Point defects in crystals that contain tellurium and their calculated outward shift of the neighbours and defect formation energy

The following table gives the calculated outward shift of the neighbours and defect formation energy for each of 7 point defects in crystals that contain tellurium. All values were obtained with PET-MAD-S 1.6 in UPET.

```
crystal      crystal structure                                                                  defect  mean outward shift of neighbours (Å)  defect formation energy (eV)
ZnHg2Te3                    C2     Hg vacancy, −2% biaxial strain in the (100) plane, cell of 23 atoms                                -0.173                         0.870
Zn2Hg3Te4Se                R3m                             Zn vacancy (next to 4 Te), cell of 29 atoms                                -0.119                         2.076
Ge2SnTe2Se                P3m1                              Te vacancy (6-fold site), cell of 23 atoms                                -0.089                         1.650
Pb3TeSeS                  P3m1                                      S-on-Se antisite, cell of 24 atoms                                -0.059                         0.015
PbTe                 rock salt                                     Te-on-Pb antisite, cell of 32 atoms                                -0.006                         1.001
CdPbTeSe                   R3m  Pb vacancy, −0.5% biaxial strain in the (0001) plane, cell of 27 atoms                                 0.125                         1.573
CdTe               zinc blende                                     Te-on-Cd antisite, cell of 32 atoms                                 0.173                         1.433
```

No consistent connection between the outward shift of the neighbours and the defect formation energy can be discerned in these data. The largest outward shift of the neighbours in the table belongs to the Te-on-Cd antisite in CdTe (0.173 Å), the smallest to the Hg vacancy in ZnHg2Te3 (-0.173 Å). All defects considered here are neutral. Their energies are given for atoms exchanged with the pure elements.